Calculated minimum optical phonon frequency and Young's modulus of crystals of space group Amm2

We report here the minimum optical phonon frequency and Young's modulus of 11 crystals of space group Amm2, each calculated with PET-OMAD-S in UPET 0.3.1.

| crystal | min. optical phonon at Γ (cm⁻¹) | Young's modulus (GPa) |
|---|---|---|
| HfTa3Si8 | 79 | 187.30 |
| Mg3B5C | 214 | 322.89 |
| Ag7Au2Sn3 | 24 | 25.69 |
| TaVWN3 | 130 | 482.07 |
| Y3Mg3Ag2Hg | 49 | 52.64 |
| La2Al4Cu3Ag3 | 64 | 106.20 |
| TaW3N4 | 118 | 376.50 |
| ZrHfTi2N2 | 134 | 300.32 |
| In2Cu3Au3 | 44 | 65.86 |
| Ta3WMo2 | 102 | 179.57 |
| Cu3AgPt2 | 89 | 143.78 |

Crystals with a higher minimum optical phonon frequency tend to have a higher Young's modulus as well. For Mg3B5C and TaVWN3, the trend does not hold: the minimum optical phonon frequency is 214 cm⁻¹ for Mg3B5C and 130 cm⁻¹ for TaVWN3, whereas the Young's modulus is 322.89 GPa and 482.07 GPa, respectively, so the Young's modulus of Mg3B5C is lower. Averaged over the 4 crystals that contain silver, the minimum optical phonon frequency is 56 cm⁻¹. The remaining ones average 117 cm⁻¹. Of all entries, Mg3B5C has the highest minimum optical phonon frequency (214 cm⁻¹) and Ag7Au2Sn3 the lowest (24 cm⁻¹). Not all of these crystals are necessarily accessible, since calculations of this kind do not address whether they can be made, and some exist only on paper.